The table below lists the effective electron mass and band gap of 10 crystals that contain oxygen, all calculated with PBE in VASP 6.6.1. Calculations of this kind do not tell us whether all of these crystals can be made, and some of them exist only on paper.

| crystal | electron mass (mₑ) | band gap (eV) |
|---|---|---|
| Sr3Ti2PbO9 (P4/mmm) | 0.30 | 0.59 |
| Zn4Ge3SnO12 (Cm) | 0.32 | 1.98 |
| Na2CrInO4 (C2/m) | 0.38 | 1.22 |
| LiBiO2 (R-3m) | 0.39 | 1.18 |
| NaLi6BiO6 (R-3m) | 0.47 | 1.40 |
| Ca4SO3 (Pm-3m) | 0.52 | 2.87 |
| CsLiTa2O6 (Amm2) | 0.61 | 2.75 |
| HfO2 (P4_2/nmc) | 0.86 | 4.68 |
| CsClO3 (Pmn2_1) | 1.61 | 5.34 |
| NaReO4 (I4_1/a) | 3.19 | 3.58 |

Of all the entries, NaReO4 has the largest effective electron mass, at 3.19 mₑ, and Sr3Ti2PbO9 has the smallest, at 0.30 mₑ. On the whole, the effective electron mass goes up as the band gap goes up. Expect some exceptions. Take Zn4Ge3SnO12 (band gap 1.98 eV, effective electron mass 0.32 mₑ) and LiBiO2 (band gap 1.18 eV, effective electron mass 0.39 mₑ). The first has the larger band gap, but its effective electron mass is smaller, which goes against the trend.